Overview of band gaps in crystals that contain indium

For 12 crystals that contain indium, we calculated the band gaps with HSE06 in the unnamed code, and the results are collected below. Before these calculations, all structures had been relaxed using r2SCAN. The mean atomic mass depends only on the formula, so it is not an outcome of the calculations. Some of these crystals exist only on paper, and calculations like these do not show which of them can be made.

```
crystal,structure,mean atomic mass (u),band gap (eV)
In2Au2Sn,P-3m1,148.46,0.00
In4AgAu,P4/mmm,127.35,0.00
In3Ru2Pb,Pmma,125.63,0.00
AlIn5Sb4As2,Pm,103.16,0.36
AlIn2Sb2As,P3m1,95.84,0.17
In6SbAs2P3,P31m,87.79,0.57
In2Pb3O6,I4/mmm,86.11,2.21
Sc4InBAs6,P3m1,62.92,0.27
Ga2In3N5,Imm2,55.39,1.17
InCuO2,R-3m,52.59,1.69
Al2Ga2InP5,Imm2,46.31,2.14
Sc2AlIn2N5,C2/m,41.66,2.69
```

The mean atomic mass and the band gap run roughly against each other in this table, in that a higher mean atomic mass usually comes with a smaller band gap. This does not hold for In6SbAs2P3 and Sc4InBAs6. The mean atomic mass of In6SbAs2P3 is higher (87.79 u against 62.92 u), but its band gap of 0.57 eV is larger than the 0.27 eV of Sc4InBAs6. Another counter-example: although In2Pb3O6 has a higher mean atomic mass than Ga2In3N5 (86.11 u and 55.39 u respectively), its band gap is larger, at 2.21 eV compared with 1.17 eV. The mean atomic mass of In6SbAs2P3 and of In2Pb3O6 is nearly identical, at 87.79 u and 86.11 u, yet the band gap is 0.57 eV for In6SbAs2P3 and 2.21 eV for In2Pb3O6. The mean band gap is 0.34 eV for the 4 crystals that contain arsenic and 1.24 eV for all the others.